# Computed values: density of states near the Fermi level and elastic constant C12 of crystals of three elements

The table covers 8 crystals of three elements. Its columns give the density of states near the Fermi level and elastic constant C12. Every value comes from a calculation with rVV10 in VASP.

| crystal | structure | DOS within 0.2 eV of the Fermi level (states/eV per atom) | C12 (GPa) |
|---|---|---|---|
| CdPbS2 | P4/mmm | 0.1 | 55.14 |
| NbSbS4 | P-6m2 | 0.7 | 45.34 |
| Ga2Te2Se | R-3m | 0.4 | 39.42 |
| NbWTe4 | P-6m2 | 0.6 | 31.11 |
| Hf3Te5Se | R3 | 0.2 | 15.68 |
| NbWS4 | P-6m2 | 0.5 | 58.94 |
| CdSnS2 | P4/mmm | 0.2 | 55.04 |
| TaSbS4 | P-6m2 | 0.6 | 46.98 |

No clear trend links the elastic constant C12 to the density of states near the Fermi level in these crystals. The elastic constant C12 is highest for NbWS4 and lowest for Hf3Te5Se. The values are 58.94 GPa and 15.68 GPa.